Values of mean nearest-neighbour distance and minimum direct gap in films with (001) faces

Calculations with PBEsol in Quantum ESPRESSO 7.5 supplied the mean nearest-neighbour distance and minimum direct gap of the 10 films with (001) faces shown in the table.

```
crystal           crystal structure                    film  mean nearest-neighbour distance (Å)  minimum direct gap (eV)
Cs2Se(001)                     Pnma                   5.3 Å                               3.3941                    1.384
RbAuTe(001)                    Pmma                   7.2 Å                               2.9523                    1.172
LiCl(001)                 rock salt                  12.8 Å                               2.4842                    5.961
PbF2(001)                  P4_12_12                   8.0 Å                               2.2467                    4.632
LaScO3(001)                    Pnma                   5.6 Å                               2.0852                    3.512
Sb2O3(001)                     Pccn                  10.8 Å                               2.0148                    2.067
Ti3S2O4(001)                      –   7 Å, S at the surface                               2.0127                    1.064
Ca3Mo3Se4O8(001)                  –  8 Å, Se at the surface                               1.9939                    0.970
HfO2(001)                         –   8 Å, O at the surface                               1.9874                    4.263
CaMgO4(001)                  P2_1/c                  10.3 Å                               1.7251                    3.210
```

The table shows no clear relation between the minimum direct gap and the mean nearest-neighbour distance. The mean nearest-neighbour distance ranges from 1.7251 Å for CaMgO4(001) to 3.3941 Å for Cs2Se(001).